The formation energy and density of states near the Fermi level shown here for 9 crystals that contain palladium come from PBEsol calculations run in the unnamed code. The mean atomic mass isn't a calculated result. It follows directly from the formula.

```
crystal            formation energy (eV/atom)  mean atomic mass (u)  DOS within 0.2 eV of the Fermi level (states/eV per atom)
Pd5Sn (R32)                             -0.36                 108.5                                                      0.639
PdSe (rock salt)                        -0.23                  92.7                                                      0.569
PdRuSi (Amm2)                           -0.47                  78.5                                                      0.570
MnFe2Ni4Pd (Pmmm)                       -0.01                  63.5                                                      0.890
CaPd2P2 (I4/mmm)                        -0.93                  63.0                                                      0.359
NiPdSn2 (P-3m1)                         -0.42                 100.6                                                      0.484
TaPd3Rh5 (Imm2)                         -0.23                 112.8                                                      1.058
LiPd2Sn (Heusler)                       -0.67                  84.6                                                      0.396
Al2Ni5Pd (I4/mmm)                       -0.44                  56.7                                                      0.877
```

- Crystals with a higher density of states near the Fermi level tend to have a higher formation energy as well.
- Compare Al2Ni5Pd with PdSe. Although the density of states near the Fermi level of Al2Ni5Pd is higher (0.877 states/eV per atom against 0.569 states/eV per atom), its formation energy is lower, at -0.44 eV/atom against -0.23 eV/atom.
- On average, the density of states near the Fermi level is 0.506 states/eV per atom for the 3 crystals that contain tin and 0.721 states/eV per atom for the rest.